We report the minimum direct gap, lattice parameter c, volume per atom and effective electron mass of 7 crystals of space group R3m that contain iodine. The values were obtained from PBE+D3(BJ) calculations in GPAW 26.7.0.

| crystal | minimum direct gap (eV) | c (Å) | volume per atom (Å³) | electron mass (mₑ) |
|---|---|---|---|---|
| LiInPI | 1.0 | 20.3018 | 24.1 | 0.399 |
| Zn2PI | 0.9 | 21.2975 | 25.1 | 0.161 |
| Zn2AsI | 0.4 | 21.3715 | 26.9 | 0.092 |
| Mg2PI | 1.2 | 21.9250 | 29.0 | 0.192 |
| LuTlPI | 2.3 | 25.4032 | 29.9 | 0.591 |
| Mg2AsI | 0.8 | 21.8860 | 30.6 | 0.160 |
| In2PI | 1.2 | 26.2854 | 33.5 | 0.414 |

The lattice parameter c is largest for In2PI and smallest for LiInPI. The lattice parameter c mostly increases with the volume per atom, so a larger volume per atom usually means a larger lattice parameter c. A departure from this pattern appears for Mg2AsI and Mg2PI. The volume per atom is larger for Mg2AsI (30.6 Å³) than for Mg2PI (29.0 Å³), yet the lattice parameter c is smaller for Mg2AsI (21.8860 Å) than for Mg2PI (21.9250 Å).